# Point defects in crystals that contain oxygen: gap between filled and empty levels and maximum atomic spin moment

Below are the gap between filled and empty levels and maximum atomic spin moment of 12 point defects in crystals that contain oxygen, each obtained from an HSE06@PBE calculation in GPAW. Before these calculations, each structure was relaxed with PBE.

| crystal | crystal structure | defect | gap between filled and empty levels (eV) | max. spin moment of an atom (μB) |
|---|---|---|---|---|
| HfO2 | P2_1/c | 6.25% N | 1.9 | 0.2 |
| YInO3 | R32 | N-doped, cell of 30 atoms | 2.0 | 0.3 |
| WSiO4 | I-4m2 | Sb-doped, cell of 24 atoms | 1.5 | 0.6 |
| LaYTa2O8 | P2 | 12.5% Cl | 1.2 | 0.6 |
| CaMoO4 | I4_1/a | 12.5% N | 1.7 | 0.3 |
| Al2P3H3O9 | P6_3/m | F-doped, cell of 34 atoms | 2.9 | 0.3 |
| Mg2Se3C2O3 | C2 | F-doped, cell of 30 atoms | 2.0 | 0.3 |
| SiO2 | I-42d | close pair of N dopants, cell of 24 atoms | 1.1 | 0.3 |
| GeO2 | C2 | Sb-doped, cell of 24 atoms | 1.6 | 0.2 |
| CaRh2O4 | spinel | 6.25% F | 1.2 | 0.3 |
| ZrHfO4 | Pban | Bi-doped, cell of 24 atoms | 0.8 | 0.2 |
| LaYNb2O8 | C2 | N-doped, cell of 24 atoms | 2.1 | 0.2 |

In this set, the maximum atomic spin moment is no guide to the gap between filled and empty levels. The largest gap between filled and empty levels belongs to F-doped Al2P3H3O9, at 2.9 eV. The smallest gap between filled and empty levels belongs to Bi-doped ZrHfO4, at 0.8 eV.